Density and density of states at the Fermi level computed for a set of crystals that contain oxygen

The values of density and density of states at the Fermi level shown here for 9 crystals that contain oxygen were obtained from calculations with LDA, run in VASP. The mean atomic mass is not a result of the calculations, but follows directly from the chemical formula.

| crystal | density (g/cm³) | DOS at the Fermi level (states/eV per atom) | mean atomic mass (u) |
|---|---|---|---|
| Fe3NiO (Pm-3m) | 8.0 | 1.250 | 48 |
| La2AlRuO6 (P4/mmm) | 7.5 | 0.368 | 50 |
| La2AlFeO6 (P4/mmm) | 7.2 | 0.240 | 46 |
| La2MnAlO6 (P4/mmm) | 7.1 | 0.313 | 46 |
| Sr2HfNbO6 (I4/m) | 7.0 | 0.230 | 54 |
| In2CO (P3m1) | 6.7 | 0.188 | 64 |
| InCuO (Cmme) | 6.6 | 0.105 | 65 |
| NbVO4 (P-4m2) | 6.1 | 0.434 | 35 |
| TiNbO4 (P-4m2) | 5.8 | 0.912 | 34 |

Of all the entries, Fe3NiO reaches the highest density of states at the Fermi level and InCuO the lowest, with 1.250 states/eV per atom and 0.105 states/eV per atom respectively. Crystals with a higher density of states at the Fermi level tend to have a lower mean atomic mass, though not in every case. The tendency does not hold for Fe3NiO and NbVO4. Although the density of states at the Fermi level of Fe3NiO is higher (1.250 states/eV per atom compared with 0.434 states/eV per atom), its mean atomic mass of 48 u is higher than the 35 u of NbVO4.